**Defect formation energy, maximum shift of a host atom and outward shift of the neighbours for a set of aluminium vacancies**

Below are 9 aluminium vacancies with their defect formation energy, maximum shift of a host atom and outward shift of the neighbours. The values come from PET-OMat-S calculations run in UPET.

```
crystal      crystal structure                                                                               defect  defect formation energy (eV)  max. shift of a host atom (Å)  mean outward shift of neighbours (Å)
Al2GaBAs4                   Cm                                           Al vacancy (site 2 of 2), cell of 31 atoms                          2.81                          0.419                                -0.222
Al5Co                     P2/m                                 Al vacancy (next to 8 Al and 4 Co), cell of 35 atoms                          0.40                          0.546                                -0.055
TaNb2Al12Mo               Pmmm                                           Al vacancy (site 6 of 6), cell of 31 atoms                          1.95                          0.108                                -0.048
Al8Cu3Rh                    C2                                           Al vacancy (site 4 of 4), cell of 35 atoms                          1.39                          0.278                                -0.018
Mg7Al                    P-6m2                                                         Al vacancy, cell of 47 atoms                          0.79                          0.022                                 0.006
ScAl3C3               P6_3/mmc                                           Al vacancy (4-fold site), cell of 41 atoms                          5.05                          0.388                                 0.096
Ga3AlN4                  P-43m                                                         Al vacancy, cell of 31 atoms                          9.20                          0.249                                 0.249
InAlN2                    P3m1                                           Al vacancy (site 1 of 3), cell of 35 atoms                          8.23                          0.525                                 0.404
Al4PN3                      Pm  Al vacancy (site 4 of 4), +1.5% biaxial strain in the (001) plane, cell of 31 atoms                          5.87                          0.525                                 0.418
```

The defect formation energy ranges from 0.40 eV for the Al vacancy in Al5Co to 9.20 eV for the Al vacancy in Ga3AlN4. As a rule here, the defect formation energy is higher in crystals whose outward shift of the neighbours is larger. Compare the Al vacancy in Mg7Al with the Al vacancy in Al2GaBAs4. With 0.006 Å against -0.222 Å, the Al vacancy in Mg7Al has the larger outward shift of the neighbours. Its defect formation energy, however, is lower, at 0.79 eV against 2.81 eV. Likewise, the Al vacancy in Al4PN3 has a larger outward shift of the neighbours than the Al vacancy in Ga3AlN4 (0.418 Å against 0.249 Å), while its defect formation energy is lower (5.87 eV against 9.20 eV). Splitting the table helps here. The 3 crystals that contain nitrogen have a mean defect formation energy of 7.77 eV, the others one of 2.06 eV.

Defect energies are for neutral defects, with atoms exchanged with the pure elements.